### Crystals that contain silicon, density of states near the Fermi level and volume per atom

For 13 crystals that contain silicon, density of states near the Fermi level and volume per atom were calculated with r2SCAN in VASP, and the table gives the results. Mean atomic masses come from the formulas, not from the calculations.

| crystal | DOS within 0.2 eV of the Fermi level (states/eV per atom) | mean atomic mass (u) | volume per atom (Å³) |
|---|---|---|---|
| PdSi (Pmmn) | 0.227 | 67.3 | 14.2 |
| ScSi4Sn3 (Pm-3m) | 0.581 | 64.2 | 22.0 |
| SiGe4Sn3 (R3) | 0.286 | 84.3 | 24.6 |
| Zr5AlSiC3 (R3m) | 0.319 | 54.7 | 16.1 |
| HfTiSi2 (R-3m) | 0.203 | 70.6 | 17.7 |
| ZrHfCo4Si4 (Cmmm) | 0.446 | 61.8 | 13.2 |
| NiSiAs (half-Heusler) | 0.528 | 53.9 | 15.0 |
| Si3C (Fmm2) | 0.072 | 24.1 | 15.4 |
| CuSiP2 (I-42d) | 0.544 | 38.4 | 17.7 |
| SiPb7 (P3m1) | 0.306 | 184.8 | 38.8 |
| SiSn3C2 (Cm) | 0.344 | 68.0 | 19.5 |
| CoPdPtSi3 (P4mm) | 0.472 | 74.1 | 12.9 |
| CoNi2Pt3Si3 (P3m1) | 0.410 | 94.0 | 14.1 |

The table shows no clear tendency connecting density of states near the Fermi level with mean atomic mass. The density of states near the Fermi level averages 0.245 states/eV per atom among the 3 crystals that contain carbon and 0.400 states/eV per atom among the rest. ScSi4Sn3 has the highest density of states near the Fermi level in the table, 0.581 states/eV per atom. The lowest belongs to Si3C, with 0.072 states/eV per atom.